Computed distance to the site's neighbours and change in volume per atom for a set of point defects in crystals that contain lithium

The table lists the distance to the site's neighbours and change in volume per atom of 8 point defects in crystals that contain lithium, calculated with PET-OMat-S in UPET.

```
crystal    crystal structure                                           defect  mean distance to neighbours (Å)  change in volume (%)
LiLa2FeO6                R-3                       Sr-doped, cell of 40 atoms                           2.7021                 -0.04
LiAl                    R-3m  6.25% Mg, +2% biaxial strain in the (111) plane                           2.8295                  0.50
LiInTl2F6              Fm-3m                       Sn-doped, cell of 40 atoms                           2.0262                  1.28
Li2O                    R-3m     25% N, +2% biaxial strain in the (111) plane                           2.0472                  2.30
Li2VAlO4                P2/m                       Sn-doped, cell of 32 atoms                           2.0904                  4.35
LiNbO3                   R3c                        H-doped, cell of 40 atoms                           2.2137                 -0.62
Li4ZrO4                 Cmcm                                          6.25% N                           2.0988                  0.65
Li3Sb                  Fm-3m                                         16.7% Pb                           3.0003                 16.61
```

- The largest distance to the site's neighbours in the table belongs to Li3Sb with 16.7% Pb (3.0003 Å), the smallest to Sn-doped LiInTl2F6 (2.0262 Å).
- Knowing the distance to the site's neighbours of a crystal in this table says little about its change in volume per atom.
- Dividing the table by whether the crystals contain oxygen gives 5 crystals with a mean distance to the site's neighbours of 2.2304 Å and a remainder with a mean of 2.6187 Å.